# Calculated values of maximum zone-centre phonon frequency without LO shift, elastic constant C13 and Debye temperature for crystals that contain zirconium

We calculate the maximum zone-centre phonon frequency without LO shift, elastic constant C13 and Debye temperature of 10 crystals that contain zirconium with MACE-MPA-0 in MACE 0.3.16, and the table below gives the results.

| crystal | structure | max. phonon at Γ, no LO shift (cm⁻¹) | C13 (GPa) | elastic Debye temperature (K) |
|---|---|---|---|---|
| ZrNbSi2O8 | I-4m2 | 959.9 | 139.1 | 647.54 |
| Sr2ZrRuO6 | P4/mmm | 713.5 | 90.9 | 504.93 |
| Ba2ZrTiO6 | P4/mmm | 709.1 | 93.5 | 534.73 |
| CaZrMoO6 | P312 | 703.1 | 46.1 | 416.25 |
| Zr2TaNbN4 | P-6m2 | 622.7 | 191.0 | 599.20 |
| ZrPb2O6 | P-3m1 | 472.9 | 66.3 | 328.25 |
| Zr10AlSnPb6 | P-31m | 303.4 | 60.0 | 297.64 |
| ZrS | WC type | 289.3 | 145.0 | 518.50 |
| ZrZn2Al | P4/mmm | 284.3 | 77.8 | 458.43 |
| MgZr2As3Cl | P4/mmm | 225.8 | 13.7 | 311.10 |

We see elastic constant C13 and Debye temperature move together in most rows: a crystal with a higher elastic constant C13 usually has a higher Debye temperature. Zr2TaNbN4 and ZrNbSi2O8 go against this tendency. The elastic constant C13 of Zr2TaNbN4 is higher (191.0 GPa against 139.1 GPa), yet its Debye temperature is lower (599.20 K against 647.54 K). Of all entries, ZrNbSi2O8 shows the highest Debye temperature (647.54 K) and Zr10AlSnPb6 the lowest Debye temperature (297.64 K).